## Computed formation energy, minimum direct gap and volume per atom of crystals of space group P2_1

Listed: 11 crystals of space group P2_1, with their formation energy, minimum direct gap and volume per atom from PBE calculations in Quantum ESPRESSO.

```
crystal	formation energy (eV/atom)	minimum direct gap (eV)	volume per atom (Å³)
GeSnO4	-1.45	2.37	16.98
Al2GaPN2	-0.76	2.58	13.65
CsBiP2Se6	-0.43	1.97	32.07
AlPO4	-2.62	5.54	16.17
KBiP2Se6	-0.41	1.90	29.16
RbBiP2Se6	-0.42	1.95	30.53
NaBiP2Se6	-0.36	1.83	26.82
Co2SbAsS2	-0.36	0.70	15.67
Al2GaSbN2	-0.46	1.12	15.28
YAlGaN3	-1.09	2.59	13.10
SiGeN2O	-1.08	3.64	13.20
```

The formation energy falls step by step along NaBiP2Se6 -0.36 eV/atom, KBiP2Se6 -0.41 eV/atom, RbBiP2Se6 -0.42 eV/atom, CsBiP2Se6 -0.43 eV/atom, where one element is replaced by the next in its group. Formation energy and minimum direct gap mostly run opposite: a higher formation energy usually means a smaller minimum direct gap.

KBiP2Se6 and Al2GaSbN2 go against this. KBiP2Se6 has the higher formation energy (-0.41 eV/atom against -0.46 eV/atom), yet its minimum direct gap is larger: 1.90 eV against 1.12 eV. The 3 crystals that contain oxygen have a mean formation energy of -1.72 eV/atom, the others one of -0.54 eV/atom.

As a rule, PBE slightly overestimates volumes and therefore slightly underestimates densities. It remains open from these calculations whether all of these crystals can be made. Some of them are known only on paper.